The band gap on the k-point mesh and net spin moment per atom of crystals of space group C2 that contain oxygen

The table lists the band gap on the k-point mesh and net spin moment per atom of 7 crystals of space group C2 that contain oxygen, calculated with r2SCAN in VASP 6.6.1. The structures used here were obtained from an earlier relaxation with PBE+U. A gap below 0.1 eV counts as zero. The column of mean atomic mass is derived from the formula alone.

```
crystal,gap on the k-point mesh (eV),net moment per atom (μB),mean atomic mass (u)
CrAg5Si2O8,0.4,0.188,48.47
SrCo2B2O7,0.9,0.000,28.26
MnCr5O12,0.0,0.722,28.16
LiTaNiO4,0.7,0.143,44.37
CsFeGe3O8,2.8,0.000,41.13
V2CoCuO7,0.5,0.000,30.58
Li3Mn2Ni5O12,0.3,0.591,28.01
```

In most cases, the net spin moment per atom is smaller where the band gap on the k-point mesh is larger. Compared with V2CoCuO7, LiTaNiO4 has a larger band gap on the k-point mesh, 0.7 eV against 0.5 eV, and nevertheless a larger net spin moment per atom, 0.143 μB against 0.000 μB.